Computed band gaps for crystals of space group Amm2 that contain lead

We calculated the band gaps of 9 crystals of space group Amm2 that contain lead with PBE, using Quantum ESPRESSO, and collect the results here. The crystal structures were relaxed beforehand with PBEsol. The mean atomic mass is not a result of the calculations. It follows directly from the formula.

```
crystal     mean atomic mass (u)  band gap (eV)
CdPb3Te3Se                149.47            0.3
CsPbBr3                   115.96            1.8
LiPb                      107.07            0.0
HfTiPb2S6                  83.31            0.6
TaPb2AsO6                  76.63            0.8
ZrTiPb2S6                  74.59            0.5
ScTaPb2O6                  73.63            2.8
TiSnPb2O6                  67.70            2.3
BaZr2PbO6                  62.30            3.5
```

The band gap is largest for BaZr2PbO6, with 3.5 eV, and smallest for LiPb, with 0.0 eV. On the whole, a larger band gap goes with a lower mean atomic mass, but not in every case. Compare CsPbBr3 and ZrTiPb2S6. The band gap is larger for CsPbBr3 (1.8 eV against 0.5 eV), but the mean atomic mass of CsPbBr3 is higher (115.96 u against 74.59 u), contrary to the trend.